Calculated with PET-OMat-S in UPET, the surface energy and mean nearest-neighbour distance of 9 films with (001) faces are collected in the table below.

| crystal | crystal structure | film | surface energy (J/m²) | mean nearest-neighbour distance (Å) |
|---|---|---|---|---|
| ZrTiO4(001) | P2/c | 10.2 Å | 0.967 | 1.94 |
| CuS(001) | Cmcm | 13.7 Å | 0.593 | 2.21 |
| CoNiSi2(001) | P2_1 | 4.5 Å | 1.273 | 2.29 |
| TiCoSi(001) | Pnma | 6.9 Å | 2.508 | 2.36 |
| Zn2Ni3Sn2(001) | C2/m | 4.7 Å | 0.926 | 2.47 |
| CoCu2(001) | I4/mmm | 22.0 Å | 1.593 | 2.49 |
| ScGe(001) | Cmcm | 9.3 Å | 1.164 | 2.68 |
| Li9Al4(001) | P-1 | 5.1 Å | 0.515 | 2.69 |
| Ta(001) | bcc | 13.3 Å | 2.501 | 2.81 |

The mean nearest-neighbour distance ranges from 1.94 Å for ZrTiO4(001) to 2.81 Å for Ta(001). The mean nearest-neighbour distance and the surface energy vary here without an evident connection.